In the table, 8 crystals that contain tellurium are given with their Debye temperature, volume per atom and Young's modulus, which were obtained from r2SCAN calculations in VASP 6.6.1.

| crystal | structure | elastic Debye temperature (K) | volume per atom (Å³) | Young's modulus (GPa) |
|---|---|---|---|---|
| In2CuAsTe2 | I-4m2 | 217.5 | 29.714 | 61.94 |
| In3AuSb2Te2 | P-4m2 | 176.0 | 34.326 | 48.87 |
| HgTe | zinc blende | 136.7 | 35.565 | 37.20 |
| Mg3CdTe4 | P-43m | 186.0 | 34.097 | 36.96 |
| Al2CuAgTe4 | I-4 | 221.5 | 28.978 | 57.79 |
| Mg4Te3Se | P-43m | 211.7 | 31.678 | 39.37 |
| Ga2TeS2 | I4_1md | 256.9 | 25.973 | 54.48 |
| Cd2HgTe3 | P3m1 | 151.6 | 35.359 | 37.63 |

For all crystals, the ranking by volume per atom is found to be the ranking by Debye temperature turned around. Of all crystals in the table, Ga2TeS2 has the smallest volume per atom (25.973 Å³) and HgTe the largest (35.565 Å³).